# Values of volume per atom and maximum zone-centre phonon frequency without LO shift for crystals of four elements

For 16 crystals of four elements, the table gives the volume per atom and maximum zone-centre phonon frequency without LO shift as calculated with PET-MAD-S 1.6 in UPET 0.3.1.

```json
[
  {"crystal": "Ga2InB2N5", "structure": "I-4m2", "volume per atom (Å³)": 9.57, "max. phonon at Γ, no LO shift (cm⁻¹)": 1010.7},
  {"crystal": "HfTi2NbN4", "structure": "P2/m", "volume per atom (Å³)": 10.36, "max. phonon at Γ, no LO shift (cm⁻¹)": 564.8},
  {"crystal": "TiSi4GeN8", "structure": "Pm", "volume per atom (Å³)": 11.26, "max. phonon at Γ, no LO shift (cm⁻¹)": 1033.5},
  {"crystal": "LaSc2AlN4", "structure": "I-4m2", "volume per atom (Å³)": 12.79, "max. phonon at Γ, no LO shift (cm⁻¹)": 632.5},
  {"crystal": "TaWMo3P5", "structure": "P3m1", "volume per atom (Å³)": 14.70, "max. phonon at Γ, no LO shift (cm⁻¹)": 434.2},
  {"crystal": "InCuAgPd", "structure": "F-43m", "volume per atom (Å³)": 15.98, "max. phonon at Γ, no LO shift (cm⁻¹)": 171.3},
  {"crystal": "AlCuMo2S8", "structure": "P2", "volume per atom (Å³)": 18.30, "max. phonon at Γ, no LO shift (cm⁻¹)": 439.9},
  {"crystal": "GaIn4As2N3", "structure": "R3m", "volume per atom (Å³)": 19.08, "max. phonon at Γ, no LO shift (cm⁻¹)": 619.3},
  {"crystal": "LuYZnOs", "structure": "F-43m", "volume per atom (Å³)": 19.92, "max. phonon at Γ, no LO shift (cm⁻¹)": 180.5},
  {"crystal": "LiLaPbP2", "structure": "Pmmm", "volume per atom (Å³)": 22.15, "max. phonon at Γ, no LO shift (cm⁻¹)": 332.4},
  {"crystal": "LaYPt4Sn4", "structure": "P4mm", "volume per atom (Å³)": 22.20, "max. phonon at Γ, no LO shift (cm⁻¹)": 216.3},
  {"crystal": "KSc2AgTe4", "structure": "P2/m", "volume per atom (Å³)": 29.79, "max. phonon at Γ, no LO shift (cm⁻¹)": 263.6},
  {"crystal": "NaBiTeSe", "structure": "R3m", "volume per atom (Å³)": 30.03, "max. phonon at Γ, no LO shift (cm⁻¹)": 152.2},
  {"crystal": "Ca4AsPI2", "structure": "C2/m", "volume per atom (Å³)": 30.42, "max. phonon at Γ, no LO shift (cm⁻¹)": 258.6},
  {"crystal": "Zn3BeCd4Te8", "structure": "Pm", "volume per atom (Å³)": 30.87, "max. phonon at Γ, no LO shift (cm⁻¹)": 416.0},
  {"crystal": "Rb2YTe2F", "structure": "Cmmm", "volume per atom (Å³)": 33.37, "max. phonon at Γ, no LO shift (cm⁻¹)": 191.5}
]
```

As a tendency, crystals whose volume per atom is larger have a lower maximum zone-centre phonon frequency without LO shift. An exception is Zn3BeCd4Te8: its volume per atom is larger than that of InCuAgPd (30.87 Å³ against 15.98 Å³), yet its maximum zone-centre phonon frequency without LO shift is higher (416.0 cm⁻¹ against 171.3 cm⁻¹). A mean volume per atom of 31.02 Å³ holds for the 4 crystals that contain tellurium, and one of 17.23 Å³ for the others.